# Volume per atom and formation energy for a set of crystals with the rock-salt structure

Here we present volume per atom and formation energy for 6 crystals with the rock-salt structure, all calculated with rVV10 in VASP.

\begin{tabular}{lrr}
\hline
crystal & volume per atom (Å³) & formation energy (eV/atom) \\
\hline
GeTe & 28.4 & -0.10 \\
PbS & 27.5 & -0.69 \\
GeSe & 23.7 & -0.26 \\
GeS & 20.9 & -0.38 \\
TaN & 11.1 & -0.84 \\
NiO & 9.5 & -0.74 \\
\hline
\end{tabular}

GeTe shows the largest volume per atom in the table, at 28.4 Å³, while NiO shows the smallest, at 9.5 Å³. Crystals with a higher formation energy tend to have a larger volume per atom as well. For GeSe and PbS the pattern is reversed: GeSe leads in formation energy (-0.26 eV/atom against -0.69 eV/atom), yet its volume per atom is smaller (23.7 Å³ against 27.5 Å³). The 3 crystals that contain germanium have a mean volume per atom of 24.3 Å³, compared with 16.0 Å³ for the rest. In the series GeS 20.9 Å³, GeSe 23.7 Å³, GeTe 28.4 Å³, only one element changes, moving down its group, and the volume per atom increases every time.